The table below holds calculated values of band gap, effective electron mass and effective hole mass for 8 crystals that contain tin. All of them come from PBEsol runs in VASP.

```
crystal      structure  band gap (eV)  electron mass (mₑ)  hole mass (mₑ)
ZnSnSe2           P3m1           0.32                0.38             0.4
Zn5SnTe6          P3m1           0.32                0.62             0.3
Li2HgSnSe3S         Cm           0.88                0.14             0.4
GeSnO3            Amm2           1.23                0.36             1.5
HfSnO3            P4mm           1.32                0.32             0.5
TiGe2SnO8         Cmm2           1.59                0.95             1.5
ZrSn3O8           Immm           1.70                0.27             1.6
K2SnO3            Pnma           2.28                0.41             3.4
```

Crystals with a larger effective hole mass mostly have a larger band gap as well. Compare GeSnO3 with HfSnO3: GeSnO3 has the larger effective hole mass (1.5 mₑ versus 0.5 mₑ) but the smaller band gap (1.23 eV versus 1.32 eV).